Table of volume per atom and band gap for crystals of three elements

Below you'll find 6 crystals of three elements with their volume per atom and band gap. These are calculated values. The method was PBEsol+U, run in Quantum ESPRESSO 7.5.

```
crystal,volume per atom (Å³),band gap (eV)
CrFeO3 (R3c),9.924,2.14
InCuO2 (P6_3/mmc),13.700,0.65
FeRuSe4 (P2/m),17.254,0.64
FeRuTe4 (P2/m),22.146,0.38
BaTiTe3 (P3m1),32.785,0.33
ZnHgSe2 (P-4m2),25.611,0.00
```

Crystals with a larger band gap mostly have a smaller volume per atom. It is a tendency, not a strict rule. BaTiTe3 and ZnHgSe2 go against this. BaTiTe3 has the larger band gap, 0.33 eV against 0.00 eV. Yet its volume per atom is larger, 32.785 Å³ against 25.611 Å³.